## Calculated density of states near the Fermi level, distance to the site's neighbours and change in volume per atom of point defects in crystals that contain niobium

Below are the density of states near the Fermi level, distance to the site's neighbours and change in volume per atom of 7 point defects in crystals that contain niobium. All values come from calculations with LDA in Quantum ESPRESSO.

| crystal | crystal structure | defect | DOS within 0.4 eV of the Fermi level (states/eV per atom) | mean distance to neighbours (Å) | change in volume (%) |
|---|---|---|---|---|---|
| NbAlRu2 | P4/mmm | 25% Ga | 0.314 | 2.62 | 0.14 |
| NbSi2 | P6_422 | 16.7% As | 0.305 | 2.85 | 1.71 |
| HfNbCN | R3m | 25% O | 0.286 | 2.33 | 0.74 |
| Nb4O5 | P4_2/nmc | 10% N | 0.351 | 2.09 | -0.34 |
| NbC | rock salt | 25% N | 0.386 | 2.21 | -1.24 |
| Ta4NbC5 | R-3m | 8.33% Hf | 0.310 | 2.24 | 0.63 |
| Nb2CO | P-62m | 16.7% Hf | 0.135 | 2.20 | 1.48 |

The highest density of states near the Fermi level in the table belongs to NbC with 25% N (0.386 states/eV per atom), the lowest to Nb2CO with 16.7% Hf (0.135 states/eV per atom). In general, a larger change in volume per atom goes with a lower density of states near the Fermi level in this table. With a change in volume per atom of 1.71 %, NbSi2 with 16.7% As exceeds HfNbCN with 25% O (0.74 %) in this respect, yet the density of states near the Fermi level of NbSi2 with 16.7% As, 0.305 states/eV per atom, is higher than that of HfNbCN with 25% O, 0.286 states/eV per atom.